In this exercise we look at 8 crystals that contain manganese. Their degree of spin polarisation near the Fermi level, net spin moment per atom and Fermi velocity were calculated with PBEsol, using VASP 6.6.1, and are listed in the table. Unlike the other columns, the mean atomic mass is not calculated but taken from the formula.

<table>
<tr><th>crystal</th><th>structure</th><th>degree of spin polarisation (%)</th><th>net moment per atom (μB)</th><th>mean Fermi velocity (×10⁵ m/s)</th><th>mean atomic mass (u)</th></tr>
<tr><td>Mn3Al</td><td>I4/mmm</td><td>47.86</td><td>0.34</td><td>2.543</td><td>47.95</td></tr>
<tr><td>MnFeMo2</td><td>P4/mmm</td><td>19.73</td><td>0.51</td><td>2.528</td><td>75.67</td></tr>
<tr><td>MnCu3</td><td>Cu3Au type</td><td>70.03</td><td>0.97</td><td>3.150</td><td>61.39</td></tr>
<tr><td>MnCuTeSe</td><td>R3m</td><td>44.68</td><td>1.01</td><td>6.113</td><td>81.26</td></tr>
<tr><td>MnAlCoNi</td><td>P4mm</td><td>32.17</td><td>1.14</td><td>3.660</td><td>49.89</td></tr>
<tr><td>Mn2PtMo</td><td>F-43m</td><td>10.11</td><td>1.18</td><td>2.471</td><td>100.23</td></tr>
<tr><td>Mn3Si</td><td>Cu3Au type</td><td>63.86</td><td>1.20</td><td>1.993</td><td>48.22</td></tr>
<tr><td>GdMn</td><td>CsCl type</td><td>38.62</td><td>5.13</td><td>3.406</td><td>106.09</td></tr>
</table>

No clear connection between Fermi velocity and mean atomic mass appears among the crystals listed. The Fermi velocity of Mn3Al (2.543 ×10⁵ m/s) is close to that of MnFeMo2 (2.528 ×10⁵ m/s). Their mean atomic mass, however, differs clearly: 47.95 u for Mn3Al, 75.67 u for MnFeMo2.